The following 17 point defects in crystals that contain tellurium were calculated with PET-OMat-S, using UPET 0.3.1. For each crystal the table shows the maximum shift of a host atom and outward shift of the neighbours.

```
crystal,crystal structure,defect,max. shift of a host atom (Å),mean outward shift of neighbours (Å)
Hf3TeS5,–,"Hf vacancy (6-fold site), sheet, cell of 26 atoms",1.1,0.33
SiTe2,–,"Te vacancy (site 2 of 2), sheet, cell of 23 atoms",0.7,-0.01
Mg2ZnCdTe4,Cm,"Te vacancy (next to 3 Mg and 1 Zn), cell of 31 atoms",0.7,-0.22
Al2TeC,R3m,"C vacancy, cell of 27 atoms",0.5,0.20
Sc6GaTe2,P-62m,"Te-on-Sc antisite (12-fold site), cell of 27 atoms",0.4,0.03
BiSb3Te4Se2,–,"Se vacancy (next to 2 Bi and 4 Sb), sheet, cell of 19 atoms",0.4,-0.13
MgCd3HgTe5,Imm2,"Te-on-Cd antisite (site 2 of 3), cell of 30 atoms",0.3,0.17
InBi2SbTe6,–,"Sb-on-Te antisite (next to 1 Bi and 2 In), sheet, cell of 20 atoms",0.3,0.00
Cd5HgTe6,P3m1,"Cd vacancy (site 5 of 5), cell of 35 atoms",0.3,-0.18
Cs2Na2TeS,P4mm,"Cs vacancy (14-fold site), cell of 23 atoms",0.2,-0.06
Pb4TeSe3,R-3m,"Se vacancy (site 1 of 2), cell of 31 atoms",0.2,-0.04
Bi2Sb2Te3Se3,–,"Te-on-Se antisite (next to 3 Bi and 3 Sb), sheet, cell of 20 atoms",0.2,0.09
ZnTe,wurtzite,"Zn vacancy, cell of 35 atoms",0.2,-0.15
LaNdTe6,–,"Nd vacancy, sheet, cell of 31 atoms",0.1,-0.02
BiSbTe3,–,"Sb-on-Bi antisite, sheet, cell of 35 atoms",0.1,-0.06
Pb4TeS3,Amm2,"Pb-on-Te antisite, cell of 32 atoms",0.1,-0.02
ReMoTe2S2,Imm2,"Te vacancy (next to 1 Mo and 2 Re), cell of 23 atoms",0.0,0.04
```

Knowing the maximum shift of a host atom of a crystal in this table tells you little about its outward shift of the neighbours.